The following table covers 12 films that contain magnesium and gives their ionisation energy, electron affinity and band gap as calculated with PBEsol in Quantum ESPRESSO.

| crystal | crystal structure | film | ionisation energy (eV) | electron affinity (eV) | band gap (eV) |
|---|---|---|---|---|---|
| MgV2O6(010) | C2/m | 5.2 Å | 7.7 | 5.057 | 2.61 |
| MgHg4S5(100) | I-4m2 | 8.3 Å | 5.7 | 4.764 | 0.93 |
| MgZn3O4(010) | Cm | 6.5 Å | 6.0 | 4.129 | 1.82 |
| MgZnHg3Te5(100) | Imm2 | 6.8 Å | 5.0 | 4.014 | 0.97 |
| MgTiIn2N4(11-20) | P-6m2 | 7.0 Å | 4.7 | 3.891 | 0.81 |
| MgSnO3(0001) | R-3 | 18.8 Å | 6.2 | 3.345 | 2.83 |
| Mg3H2I2Cl2(100) | – | 7 Å, I at the surface | 5.7 | 3.183 | 2.49 |
| Na2Mg2SbAs(110) | Pmma | 9.0 Å | 4.1 | 3.168 | 0.90 |
| KMgAs(11-20) | P6_3mc | 6.7 Å | 3.8 | 3.041 | 0.75 |
| Mg3H2Cl4(100) | – | 7 Å, Cl at the surface | 7.4 | 2.966 | 4.40 |
| MgSiO3(100) | C2/m | 6.2 Å | 7.8 | 2.843 | 4.91 |
| MgO2(11-20) | R-3m | 6.3 Å | 4.8 | 2.378 | 2.38 |

A higher ionisation energy usually goes with a larger band gap in this set. Compare MgHg4S5(100) and MgO2(11-20). The ionisation energy of MgHg4S5(100) is higher, 5.7 eV against 4.8 eV, yet its band gap of 0.93 eV is smaller than the 2.38 eV of MgO2(11-20). The ionisation energy ranges from 3.8 eV for KMgAs(11-20) up to 7.8 eV for MgSiO3(100). MgV2O6(010) and MgSiO3(100) have nearly the same ionisation energy, 7.7 eV and 7.8 eV, but clearly different band gaps, 2.61 eV and 4.91 eV.